## Crystals of three elements: band gap and maximum atomic spin moment

I calculated the band gap and maximum atomic spin moment of 10 crystals of three elements with HSEsol in the unnamed code, and the results are in the table below. The relaxation of the structures was done separately, with PBEsol, before these calculations. The mean atomic mass is given by the formula alone, so it is not a calculated result.

```
crystal           band gap (eV)  max. spin moment of an atom (μB)  mean atomic mass (u)
K2MnF4 (I4/mmm)             4.7                               4.2                 29.88
Fe3PO7 (R3m)                3.2                               3.9                 28.23
Mn2ZnO4 (I4_1/a)            2.4                               3.3                 34.18
CrAgS2 (R3m)                1.8                               2.8                 56.00
TiMn3O6 (R3)                1.5                               4.0                 30.87
NbV3S8 (C2/m)               0.0                               1.5                 41.85
CaFeO2 (P4/mmm)             0.0                               3.3                 31.98
TiV3O6 (R3)                 0.0                               1.8                 29.67
NbVO4 (Cmmm)                0.0                               1.5                 34.64
K2OsBr6 (Fm-3m)             0.0                               1.3                 83.09
```

As a rule, a larger band gap goes with a larger maximum atomic spin moment in this table, with some exceptions. Mn2ZnO4 and TiMn3O6 go against this. The band gap of Mn2ZnO4 is larger (2.4 eV against 1.5 eV), but its maximum atomic spin moment is smaller than that of TiMn3O6 (3.3 μB against 4.0 μB). Taking the 3 crystals that contain manganese on their own, their band gap averages 2.9 eV, against 0.7 eV for the rest.